## On the lattice parameter a and density of crystals of space group P-4m2 that contain arsenic

Calculations with PBEsol in ABINIT 10.8.3 gave the lattice parameter a and density of 13 crystals of space group P-4m2 that contain arsenic, which are collected in the table below. The column of mean atomic mass followed from the formula alone and was not part of the calculated results.

| crystal | mean atomic mass (u) | a (Å) | density (g/cm³) |
|---|---|---|---|
| In3AuAs2Se2 | 106.15 | 4.2922 | 6.356 |
| In3AgAs2Se2 | 95.01 | 4.2792 | 5.671 |
| AlIn3As4 | 83.89 | 4.2324 | 5.210 |
| GaIn3As4 | 89.23 | 4.2305 | 5.527 |
| In3CuAs2Se2 | 89.47 | 4.2291 | 5.677 |
| YGaAs2 | 77.12 | 4.1798 | 4.627 |
| GaInAs2 | 83.60 | 4.1483 | 5.470 |
| Ga3InAs4 | 77.96 | 4.0733 | 5.395 |
| GaAlAs2 | 61.64 | 4.0139 | 4.492 |
| Al2AsP | 39.96 | 3.9442 | 3.062 |
| In2AsN | 79.64 | 3.9026 | 6.248 |
| Al3InAs2N2 | 46.70 | 3.6836 | 4.729 |
| GaBAs2 | 57.59 | 3.6461 | 5.378 |

The largest lattice parameter a in the table was that of In3AuAs2Se2 (4.2922 Å), and the smallest was that of GaBAs2 (3.6461 Å). Crystals with a higher mean atomic mass tended to have a larger lattice parameter a as well.

One exception was In3CuAs2Se2, whose mean atomic mass of 89.47 u was higher than the 83.89 u of AlIn3As4, while its lattice parameter a, 4.2291 Å, was smaller than that of AlIn3As4, 4.2324 Å. The tendency was likewise broken by In2AsN relative to YGaAs2. With 79.64 u, the mean atomic mass of In2AsN was higher than the 77.12 u of YGaAs2, whereas the lattice parameter a of In2AsN was smaller, at 3.9026 Å compared with 4.1798 Å. The 3 crystals that contain selenium had a mean lattice parameter a of 4.2668 Å, compared with 4.0055 Å for the others. Each step down the group in the series In3CuAs2Se2 4.2291 Å, In3AgAs2Se2 4.2792 Å, In3AuAs2Se2 4.2922 Å brought an increase in the lattice parameter a.